## Calculated band gaps for crystals of space group P2_1/m

Here are band gaps for 14 crystals of space group P2_1/m. None of these are measured. They were calculated with PBEsol in SIESTA. Geometry: relaxed with PBE before the calculations shown here. The mean atomic mass does not depend on the method. It follows from the formula. These results say nothing about whether each crystal can be made. Some of them exist only on paper.

```
crystal,band gap (eV),mean atomic mass (u)
ZrTiS4,0.549,44.6
Fe2SeS,0.000,55.7
PdPtSi2,0.000,89.4
PdPtSiGe,0.000,100.6
ZrTiO4,2.788,33.8
ScGaInN3,1.405,45.3
Ge2SiN4,2.586,32.8
HfTiSi2,0.000,70.6
GeSn2N4,0.322,52.3
NiPdSi2,0.000,55.3
CaMgH4,2.165,11.4
NiPdGe2,0.000,77.6
CsPH2O4,5.003,28.7
TaNbO5,2.039,50.6
```

Consider the 3 crystals that contain oxygen. On average their band gap is 3.277 eV. The remaining crystals average 0.639 eV. As a rule, a higher mean atomic mass comes with a smaller band gap. The rule is not strict. ZrTiO4 and CaMgH4 are one exception. The mean atomic mass of ZrTiO4 is higher (33.8 u against 11.4 u). But its band gap is larger (2.788 eV against 2.165 eV).